The table lists the mean nearest-neighbour distance, band gap, density and formation energy of 9 crystals of space group C2, all calculated with PBE+D3 in SIESTA. It remains open from calculations of this kind whether all these crystals can be made, since some exist only on paper.

```
crystal      mean nearest-neighbour distance (Å)  band gap (eV)  density (g/cm³)  formation energy (eV/atom)
Si2SnO6                                     1.68          3.072              3.7                     -2.3423
InAgP2O6                                    1.74          1.016              4.9                     -1.5344
InCuP2O6                                    1.71          0.230              4.6                     -1.4964
CsRb3Ga4S8                                  2.62          3.013              3.2                     -1.2522
Si2SnS6                                     2.19          1.226              2.9                     -0.6535
Cd2TeSe                                     2.70          0.621              5.6                     -0.4629
Mg2Cd3HgTe6                                 2.80          1.112              5.5                     -0.4593
Mg2CdHg3Te6                                 2.79          0.712              6.2                     -0.4111
Ga3In2Sb5                                   2.72          0.000              5.4                     -0.1516
```

In general, a larger mean nearest-neighbour distance goes with a higher formation energy in this table. The tendency does not hold for Mg2Cd3HgTe6 and Ga3In2Sb5. Of the two, Mg2Cd3HgTe6 has the larger mean nearest-neighbour distance (2.80 Å against 2.72 Å), while its formation energy is lower: -0.4593 eV/atom against -0.1516 eV/atom.